Films that contain lead: calculated surface energy, density of states near the Fermi level and work function

The table lists the surface energy, density of states near the Fermi level and work function of 7 films that contain lead, calculated with PBE in VASP.

```
crystal	crystal structure	film	surface energy (J/m²)	DOS within 0.2 eV of the Fermi level (states/eV per atom)	work function (eV)
WPb2(0001)	P6_222	5.1 Å	0.3	1.0	3.809
CdRh2Pb3(110)	Fmm2	7.5 Å	0.7	0.7	3.990
CaTiBePb2(100)	P4/nmm	6.7 Å	0.6	0.6	3.763
AuRhPb4(100)	I422	7.1 Å	0.3	0.5	3.558
MgPb(11-20)	R-3m	7.1 Å	0.4	0.4	3.522
YAgPb(10-10)	P-62m	19.6 Å	1.0	0.3	3.120
Si5Pb3(11-20)	R3m	6.4 Å	0.4	0.2	4.274
```

The table shows no clear relation between the density of states near the Fermi level and the surface energy. Of all entries, WPb2(0001) has the highest density of states near the Fermi level (1.0 states/eV per atom) and Si5Pb3(11-20) the lowest density of states near the Fermi level (0.2 states/eV per atom).